# Computed values for crystals that contain tin: volume per atom and bulk modulus

For 11 crystals that contain tin, we collect here the volume per atom and bulk modulus as calculated with PBEsol using VASP. Only the mean atomic mass is not computed here. It is fixed by the formula of each crystal.

\begin{tabular}{lrrr}
\hline
crystal & volume per atom (Å³) & bulk modulus (GPa) & mean atomic mass (u) \\
\hline
Li8SnO6 (P6\_3cm) & 9.94 & 74 & 18.01 \\
CdSnO3 (R32) & 12.96 & 152 & 55.82 \\
NiCuPd4Sn2 (Pmmm) & 14.84 & 173 & 98.17 \\
Be2SiSnAs4 (I-4) & 20.36 & 74 & 58.06 \\
CdAuSn2 (P-3m1) & 24.46 & 63 & 136.70 \\
Si5Sn3 (P-4m2) & 25.03 & 68 & 62.07 \\
SnPbPCl (P2/m) & 26.15 & 47 & 98.08 \\
SiGeSn2 (P-4m2) & 27.73 & 57 & 84.53 \\
Rb2SnBr6 (Fm-3m) & 33.34 & 13 & 85.45 \\
CdSnSb2 (P3m1) & 34.40 & 41 & 118.66 \\
BaSnTe2 (R-3m) & 36.81 & 38 & 127.81 \\
\hline
\end{tabular}

Broadly, crystals with a higher bulk modulus tend to have a smaller volume per atom. Still, there are departures from the trend, such as NiCuPd4Sn2 and Li8SnO6. Here NiCuPd4Sn2 has the higher bulk modulus, at 173 GPa against 74 GPa, while its volume per atom is larger, at 14.84 Å³ against 9.94 Å³.